### Density and volume per atom of crystals of space group P-42_1m that contain oxygen

Calculations with PET-OMAD-S in UPET provide the density and volume per atom of 9 crystals of space group P-42_1m that contain oxygen, which are given in the table below.

```
crystal	density (g/cm³)	volume per atom (Å³)
WO3	6.9	13.93
HfSnO4	8.1	12.30
MgTaNbO6	6.4	11.39
HfTiO4	7.1	11.33
GeSnO4	6.6	10.76
HfSiO4	7.5	10.00
SnSiO4	5.9	9.89
TiGeO4	5.2	9.88
SiGeO4	5.3	8.61
```

Of the crystals listed, HfSnO4 has the highest density, 8.1 g/cm³, and TiGeO4 the lowest, 5.2 g/cm³. On the whole, the crystals with the larger volume per atom are also those with the higher density. Compare MgTaNbO6 with HfSiO4. The volume per atom is larger for MgTaNbO6 (11.39 Å³, against 10.00 Å³), while the density of MgTaNbO6 is lower (6.4 g/cm³, against 7.5 g/cm³). Dividing the mean atomic mass, in u, by the volume per atom, in Å³, and multiplying by 1.6605 gives the density in g/cm³. Of the crystals in the table, 3 contain hafnium. Their mean density is 7.6 g/cm³, and that of the others 6.0 g/cm³. The volume per atom of HfSiO4, 10.00 Å³, lies close to that of TiGeO4, 9.88 Å³. The density, however, is 7.5 g/cm³ for HfSiO4 and 5.2 g/cm³ for TiGeO4.